### Crystals of space group P-3m1: density, mean nearest-neighbour distance and minimum direct gap

The table below lists the density, mean nearest-neighbour distance and minimum direct gap of 9 crystals of space group P-3m1, as calculated with PBEsol+D3(BJ) in SIESTA.

| crystal | density (g/cm³) | mean nearest-neighbour distance (Å) | minimum direct gap (eV) |
|---|---|---|---|
| MgAl2SiO6 | 3.46 | 1.80 | 1.507 |
| CaMg2As2 | 3.57 | 2.70 | 1.727 |
| CaCd2P2 | 5.18 | 2.65 | 1.135 |
| Ga2TeSe | 5.50 | 2.50 | 0.289 |
| MgZn2O3 | 5.99 | 2.10 | 2.112 |
| CdH2O2 | 5.26 | 1.25 | 2.061 |
| SrMg2As2 | 3.98 | 2.75 | 1.694 |
| SrMg2Bi2 | 6.09 | 3.00 | 0.602 |
| SrMg2Sb2 | 4.41 | 2.93 | 1.526 |

The values of the density and the minimum direct gap vary independently of each other in this table, as far as can be seen.